Crystals that contain indium and their calculated effective hole mass, density and mean nearest-neighbour distance

For this part of the work we calculated the effective hole mass, density and mean nearest-neighbour distance of 9 crystals that contain indium, using LAK as implemented in VASP 6.6.1, and the results are collected in the table below. Unlike the other columns, the mean atomic mass was not calculated but taken from the formula of each crystal.

| crystal | structure | hole mass (mₑ) | density (g/cm³) | mean nearest-neighbour distance (Å) | mean atomic mass (u) |
|---|---|---|---|---|---|
| AlIn3As4 | Pm | 0.14 | 4.9 | 2.584 | 84 |
| Ga3InP4 | P-43m | 0.25 | 4.1 | 2.428 | 56 |
| GaIn2BN4 | Pm | 0.32 | 6.2 | 1.827 | 46 |
| Sc2AlInN4 | Cmmm | 0.37 | 5.3 | 2.187 | 36 |
| ScInN2 | R-3m | 0.45 | 6.3 | 2.294 | 47 |
| YInN2 | R-3m | 0.47 | 6.9 | 2.406 | 58 |
| ScInBN3 | P3m1 | 0.66 | 5.8 | 2.118 | 35 |
| ScInN2 | P-4m2 | 1.17 | 5.0 | 2.144 | 47 |
| ScZnInO4 | R3m | 2.01 | 5.3 | 2.053 | 41 |

Among these crystals, AlIn3As4 has the largest mean nearest-neighbour distance, at 2.584 Å, while GaIn2BN4 has the smallest, at 1.827 Å. Looking across the table, the mean atomic mass and the mean nearest-neighbour distance mostly move together, so that a higher mean atomic mass usually comes with a larger mean nearest-neighbour distance. This tendency does not hold everywhere. GaIn2BN4 has a higher mean atomic mass than Sc2AlInN4 (46 u against 36 u), yet its mean nearest-neighbour distance of 1.827 Å is smaller than the 2.187 Å of Sc2AlInN4.